Below are the Poisson's ratio and Young's modulus of 19 crystals that contain scandium. The calculations used SevenNet-0 as implemented in SevenNet 0.13.0. Mean atomic masses need no calculation of the kind above. They are read off the chemical formula.

```
crystal         structure  Poisson's ratio  Young's modulus (GPa)  mean atomic mass (u)
Mg3Sc2Al3InO12         Cm             0.32                  169.2                  26.2
Mg3ScAl3In2O12         Cm             0.33                  161.4                  29.5
Li2ScInO4           I-4m2             0.27                  134.5                  29.7
ScInSi2O7              C2             0.32                  161.1                  29.8
Sc2ZnN2F2           F-43m             0.39                   72.5                  31.6
Sc5InO9                Cm             0.32                  146.5                  32.2
ScAl            CsCl type             0.42                   39.2                  36.0
Sc2GaInO6             R32             0.34                  164.0                  37.0
ScP             rock salt             0.28                  121.4                  38.0
ScInO3                R3c             0.33                  159.9                  41.6
ScFeSb2O6             R3m             0.34                   64.9                  44.0
ScAlGaInS6             Cm             0.34                   56.8                  44.9
ScInN2              P-4m2             0.34                  125.7                  46.9
ScGa2InS6              R3             0.37                   57.7                  49.2
ScCuW2O8               P2             0.37                   97.1                  50.3
ScCu            CsCl type             0.40                   58.0                  54.3
LaScHf2O7            C2/c             0.39                   71.2                  59.3
ScAuO2               R-3m             0.39                   89.3                  68.5
Lu3Sc5Te            P-62m             0.40                   37.0                  97.5
```

There is a tendency for the Poisson's ratio to be lower when the Young's modulus is higher. Sc2GaInO6 and ScP go against this tendency. Sc2GaInO6 has the higher Young's modulus (164.0 GPa against 121.4 GPa), yet its Poisson's ratio is higher: 0.34 against 0.28.